# Sheets that contain selenium: work function, band gap and energy above the bulk

This table holds calculated work function, band gap and energy above the bulk for 6 sheets that contain selenium. The calculations used r2SCAN+D3(BJ) as implemented in GPAW 26.7.0.

| crystal | form | work function (eV) | band gap (eV) | energy above the bulk (J/m²) |
|---|---|---|---|---|
| ReMoSe4 | single layer | 4.5 | 0.000 | 0.466 |
| SrSbSe2F | 2 layers | 4.9 | 0.000 | 0.509 |
| MoSe2 | 4 layers | 5.3 | 0.000 | 0.436 |
| NbSbSe4 | single layer | 5.4 | 0.000 | 0.322 |
| TiSnSe3S | 2 layers | 6.0 | 0.000 | 0.335 |
| HfSnSe4 | 3 layers | 6.2 | 0.000 | 0.312 |

Where the work function is larger, the energy above the bulk is usually lower. Compare SrSbSe2F and ReMoSe4: work function 4.9 eV against 4.5 eV, energy above the bulk 0.509 J/m² against 0.466 J/m². Despite the larger work function, SrSbSe2F has the higher energy above the bulk. The highest energy above the bulk belongs to SrSbSe2F, at 0.509 J/m². The lowest energy above the bulk belongs to HfSnSe4, at 0.312 J/m².